Computed lattice parameter c and basal-plane lattice thermal conductivity at 300 K for a set of crystals with the wurtzite structure

Every value in the table below is a calculated one: UPET was used with PET-OMAD-S to obtain the lattice parameter c and basal-plane lattice thermal conductivity at 300 K of 9 crystals with the wurtzite structure.

| crystal | c (Å) | basal-plane lattice thermal conductivity at 300 K (W/(m K)) |
|---|---|---|
| BeO | 4.378 | 348 |
| AlP | 6.342 | 75 |
| BeTe | 6.531 | 71 |
| GaAs | 6.586 | 28 |
| CdS | 6.716 | 14 |
| MgSe | 6.779 | 12 |
| CdSe | 7.026 | 7 |
| MgTe | 7.410 | 8 |
| CdTe | 7.532 | 5 |

Of all the crystals in the table, BeO has the highest basal-plane lattice thermal conductivity at 300 K, at 348 W/(m K), and CdTe the lowest basal-plane lattice thermal conductivity at 300 K, at 5 W/(m K). The basal-plane lattice thermal conductivity at 300 K runs against the lattice parameter c here. In most pairs of crystals, the one with the larger lattice parameter c has the lower basal-plane lattice thermal conductivity at 300 K. MgTe and CdSe are an example that does not fit. Although the lattice parameter c of MgTe is larger (7.410 Å, versus 7.026 Å for CdSe), its basal-plane lattice thermal conductivity at 300 K is higher (8 W/(m K), versus 7 W/(m K)). Compare CdS 14 W/(m K), CdSe 7 W/(m K), CdTe 5 W/(m K). These crystals differ in one element only, taken from successive periods of the same group, and each step down brings a fall in basal-plane lattice thermal conductivity at 300 K.